**Calculated substitution energy, distance to the site's neighbours and maximum atomic spin moment of point defects in crystals that contain silicon**

This page collects calculated substitution energy, distance to the site's neighbours and maximum atomic spin moment for 9 point defects in crystals that contain silicon. The calculations used PBE as implemented in VASP 6.6.1.

| crystal | crystal structure | defect | substitution energy (eV) | mean distance to neighbours (Å) | max. spin moment of an atom (μB) |
|---|---|---|---|---|---|
| CrSi2 | P6_422 | P-doped, cell of 27 atoms | 0.84 | 2.5023 | 0.35 |
| NiMoSi | half-Heusler | Fe-doped, cell of 24 atoms | -0.98 | 2.3944 | 0.67 |
| TaSiC2 | P6_3mc | Fe-doped, cell of 32 atoms | 1.26 | 2.0390 | 2.41 |
| ZrHfSi2O8 | I-4 | In-doped, cell of 24 atoms | 6.13 | 2.0326 | 0.09 |
| VSiC2 | P3m1 | Al-doped, cell of 36 atoms | 0.11 | 2.0160 | 0.58 |
| Si3Ge3N8 | R3 | Ga-doped, cell of 28 atoms | 2.66 | 1.9425 | 0.10 |
| Si3GeO8 | P-4 | Ga-doped, cell of 24 atoms | 5.66 | 1.8429 | 0.36 |
| SiO2 | P3_121 | Al-doped, cell of 27 atoms | 2.26 | 1.7446 | 0.17 |
| Si2N2O | Cmc2_1 | B-doped, cell of 30 atoms | 2.99 | 1.5635 | 0.20 |

Sorting by maximum atomic spin moment roughly reverses the order by substitution energy: a larger maximum atomic spin moment mostly goes with a lower substitution energy. An exception appears with Ga-doped Si3GeO8, whose maximum atomic spin moment of 0.36 μB exceeds that of Al-doped SiO2 (0.17 μB). Its substitution energy, 5.66 eV, is nevertheless higher than that of Al-doped SiO2, 2.26 eV. Averaged over the 4 crystals that contain oxygen, the substitution energy is 4.26 eV. For the rest it is 0.78 eV.